Below are 16 crystals that contain gallium. For each, formation energy, volume per atom and band gap were calculated with PBE+D4, using CP2K 2026.2.

| crystal | formation energy (eV/atom) | volume per atom (Å³) | band gap (eV) |
|---|---|---|---|
| Al3Ga3PN5 (Cm) | -0.84 | 12.30 | 0.000 |
| GaInSe2 (P6_3mc) | -0.50 | 26.97 | 0.367 |
| Al3Ga2InAs6 (Cm) | -0.33 | 23.85 | 0.762 |
| GaInTe2 (P-6m2) | -0.28 | 32.48 | 0.186 |
| Al3GaSb2AsP (Pm) | -0.24 | 25.13 | 0.337 |
| AlGa2As2N (I-4m2) | -0.21 | 18.60 | 0.000 |
| Ga6Sb3AsP2 (Pmm2) | -0.19 | 24.75 | 0.146 |
| GaIn7As8 (Pm) | -0.19 | 28.09 | 0.000 |
| Al2GaSb2As (P3m1) | -0.15 | 27.13 | 0.000 |
| GaInSbAs (Pm) | -0.13 | 28.81 | 0.000 |
| GaInSbAs (Pmm2) | -0.12 | 28.86 | 0.000 |
| GaIn6Sb2As5 (R3m) | -0.12 | 29.77 | 0.000 |
| GaSb (zinc blende) | -0.11 | 28.87 | 0.000 |
| AlGa2Sb3 (P3m1) | -0.09 | 29.05 | 0.256 |
| AlGaIn3Sb5 (Cm) | -0.07 | 32.62 | 0.000 |
| Ga4BiSb3 (P-4m2) | -0.05 | 29.82 | 0.000 |

A larger volume per atom mostly goes with a higher formation energy. GaInTe2 does not follow this. Its volume per atom is larger than that of GaInSbAs (Pm), 32.48 Å³ against 28.81 Å³. Yet its formation energy is lower: -0.28 eV/atom against -0.13 eV/atom. The volume per atom is almost equal for GaInSe2 (26.97 Å³) and Al2GaSb2As (27.13 Å³). The formation energy is not: -0.50 eV/atom for GaInSe2, -0.15 eV/atom for Al2GaSb2As.